The table lists the band gaps of 13 crystals that contain zinc, which we calculate with HSE06@PBE in GPAW. These calculations start from structures that we relax beforehand with PBEsol. The column of mean atomic masses needs no calculation, since the formula fixes it.

```
crystal,structure,band gap (eV),mean atomic mass (u)
Zn3PbTe2Se2,Cm,1.5,102.06
ZnCd5Te6,R3,1.5,116.09
ZnCd4Te5,Cm,1.6,115.30
MgZn7Cd2Te10,Pm,1.8,99.14
Zn3GaBN4,Cc,1.9,36.97
MgZnCd2Te4,I-4,2.0,103.11
MgZn4O5,P3m1,2.8,36.58
Zn2SeS,I-42m,2.8,60.45
Zn4SeS3,Cm,3.0,54.58
MgZn3O4,Pm-3m,3.0,35.56
MgZnO2,Fmm2,3.6,30.42
CsZnBr3,P6_3/mmc,4.5,87.60
MgZn3Si4O12,C2,5.8,26.24
```

- The band gap tends to fall as the mean atomic mass rises: where the mean atomic mass is higher, the band gap is mostly smaller.
- CsZnBr3 and MgZn4O5 go against this tendency. The mean atomic mass of CsZnBr3 is higher (87.60 u against 36.58 u), yet its band gap is larger (4.5 eV against 2.8 eV).
- The mean band gap comes to 1.7 eV for the 5 crystals that contain tellurium and to 3.4 eV for the others.